Calculated values of maximum gap near the Fermi level, maximum shift of a host atom and outward shift of the neighbours for point defects in crystals that contain phosphorus

Using VASP, LDA calculations were carried out for 13 point defects in crystals that contain phosphorus. The table holds their calculated maximum gap near the Fermi level, maximum shift of a host atom and outward shift of the neighbours.

| crystal | crystal structure | defect | max. gap near the Fermi level (eV) | max. shift of a host atom (Å) | mean outward shift of neighbours (Å) |
|---|---|---|---|---|---|
| InP | zinc blende | P vacancy, cell of 31 atoms | 0.7 | 0.26 | -0.264 |
| AlGa2P3 | P3m1 | Al vacancy, cell of 23 atoms | 1.3 | 0.19 | -0.156 |
| In2AsP | Pmm2 | P vacancy, +1% biaxial strain in the (100) plane, cell of 31 atoms | 0.4 | 0.29 | -0.245 |
| BP | wurtzite | B vacancy, cell of 35 atoms | 0.4 | 0.04 | -0.003 |
| B2PN | R3m | N vacancy, cell of 27 atoms | 0.6 | 1.67 | -0.376 |
| GaP | wurtzite | P vacancy, cell of 35 atoms | 0.6 | 0.33 | -0.187 |
| AlGa2AsP2 | P3m1 | Al vacancy, cell of 23 atoms | 1.0 | 0.28 | -0.252 |
| GaIn2AsP2 | P3m1 | In vacancy (next to 4 P), cell of 23 atoms | 0.3 | 0.33 | -0.282 |
| Al6As5P | P3m1 | Al vacancy (site 1 of 6), cell of 35 atoms | 0.7 | 0.30 | -0.280 |
| Al2In3AsP4 | R3m | Al vacancy (site 1 of 2), cell of 29 atoms | 0.2 | 1.98 | -0.527 |
| Ga3PO7 | R3m | O vacancy (1-fold site), cell of 32 atoms | 2.5 | 0.21 | -0.206 |
| In3AsP2 | P3m1 | In vacancy (next to 3 As and 1 P), cell of 23 atoms | 0.2 | 0.38 | -0.365 |
| Al3In2As3P2 | R3m | As-on-In antisite (next to 3 As and 1 P), cell of 30 atoms | 0.4 | 0.09 | -0.002 |

The outward shift of the neighbours mostly fell as the maximum shift of a host atom rose across the table. The P vacancy in GaP (maximum shift of a host atom 0.33 Å, outward shift of the neighbours -0.187 Å) and the P vacancy in InP (maximum shift of a host atom 0.26 Å, outward shift of the neighbours -0.264 Å) did not fit: the crystal with the larger maximum shift of a host atom had the larger outward shift of the neighbours. Across the table, the maximum shift of a host atom ranged from 0.04 Å for the B vacancy in BP to 1.98 Å for the Al vacancy in Al2In3AsP4.